# Density of states near the Fermi level and work function in films with (010) faces

Using PBEsol as implemented in CP2K, the density of states near the Fermi level and work function were computed for 12 films with (010) faces. The table summarizes these values. The atomic positions and cell shapes were optimized in advance with another method, r2SCAN.

| crystal | crystal structure | film | DOS within 0.2 eV of the Fermi level (states/eV per atom) | work function (eV) |
|---|---|---|---|---|
| HfTiC(010) | Cmmm | 7.6 Å | 0.89 | 3.476 |
| La5As4P(010) | Immm | 9.1 Å | 0.06 | 3.593 |
| Lu2AlGaB8(010) | Amm2 | 13.8 Å | 0.27 | 4.250 |
| NiPdSiGe(010) | Pmc2_1 | 17.8 Å | 0.43 | 4.304 |
| TaNbC2(010) | C2/m | 4.7 Å | 0.58 | 4.315 |
| Mo2Si3Ge(010) | Amm2 | 9.1 Å | 0.45 | 4.316 |
| TiTaAl3Co(010) | Amm2 | 5.5 Å | 0.89 | 4.413 |
| CoNiSiGe(010) | Pmc2_1 | 17.5 Å | 0.35 | 4.443 |
| NiPdGe2(010) | P2_1/m | 5.3 Å | 0.41 | 4.457 |
| Ta2NbCN2(010) | Amm2 | 4.6 Å | 0.97 | 4.570 |
| CoPtSi2(010) | Pmc2_1 | 5.9 Å | 0.48 | 4.829 |
| NiSi(010) | Pmmn | 9.8 Å | 0.35 | 5.141 |

In this table, the work function and the density of states near the Fermi level show no clear relation to each other. If the table is divided into the 3 crystals that contain carbon and the others, the mean density of states near the Fermi level of the two groups is 0.81 states/eV per atom and 0.41 states/eV per atom respectively.